Calculated substitution energy, distance to the site's neighbours and change in volume per atom of chlorine-doped crystals

The table below lists the substitution energy, distance to the site's neighbours and change in volume per atom of 20 chlorine-doped crystals. I calculate all values with MACE-MPA-0 in MACE.

```
crystal,crystal structure,defect,substitution energy (eV),mean distance to neighbours (Å),change in volume (%)
MgSe,wurtzite,"Cl-doped, cell of 36 atoms",0.047,2.79,-0.644
AlAs,zinc blende,"Cl-doped, cell of 54 atoms",0.197,2.73,-0.596
Zn5Cd2Se2S5,R3m,"Cl-doped, cell of 42 atoms",-0.103,2.69,0.098
Sn3PbTe4,Cmmm,"Cl-doped, cell of 32 atoms",-0.772,3.26,0.156
Pd3PtTe4Se4,P3m1,"Cl-doped, cell of 36 atoms",-0.191,2.68,0.309
Zr2S,CdI2 type,"Cl-doped, cell of 27 atoms",1.407,2.67,0.476
Mg3TeSeS,Imm2,"Cl-doped, cell of 30 atoms",0.283,2.85,0.521
ZnGa2S4,I-4,"Cl-doped, cell of 35 atoms",-0.170,2.58,0.611
NiS2,Pa-3,"Cl-doped, cell of 24 atoms",0.085,2.50,0.656
ZrSiS,P4/nmm,"Cl-doped, cell of 24 atoms",0.946,2.74,1.157
NaInS2,R-3m,"Cl-doped, cell of 28 atoms",-0.696,2.92,1.400
Hf4C3N,P4/mmm,"Cl-doped, +1.6% biaxial strain in the (001) plane, cell of 32 atoms",3.324,2.51,1.436
Be3Cd2TeS4,R3m,"Cl-doped, cell of 30 atoms",0.590,2.60,1.743
In2Ag2Se3S,C2,"Cl-doped, cell of 32 atoms",-0.325,3.02,1.934
TiNbInC,P-6m2,"Cl-doped, cell of 32 atoms",2.516,2.40,1.953
AlN,wurtzite,"Cl-doped, cell of 72 atoms",3.103,2.31,2.241
Hf4CN2,I-4m2,"Cl-doped, cell of 35 atoms",3.688,2.50,2.894
Sr3AlO,Pm-3m,"Cl-doped, cell of 40 atoms",2.959,2.83,3.830
RbTlO,P4/nmm,"Cl-doped, cell of 24 atoms",-0.234,2.89,4.959
Ag5Pb2O6,P-31m,"Cl-doped, cell of 26 atoms",0.554,2.79,6.664
```

Crystals with a larger distance to the site's neighbours mostly have a lower substitution energy, though not without exception. Cl-doped Sr3AlO and Cl-doped ZnGa2S4 go against this: Cl-doped Sr3AlO has the larger distance to the site's neighbours (2.83 Å against 2.58 Å), yet its substitution energy is higher, 2.959 eV against -0.170 eV. The substitution energy is highest for Cl-doped Hf4CN2, at 3.688 eV, and lowest for Cl-doped Sn3PbTe4, at -0.772 eV. Cl-doped NiS2 has a substitution energy of 0.085 eV and Cl-doped Hf4C3N one of 3.324 eV, although their distance to the site's neighbours is almost the same (2.50 Å and 2.51 Å). All defects here are neutral. Their energies assume that atoms are exchanged with the pure elements.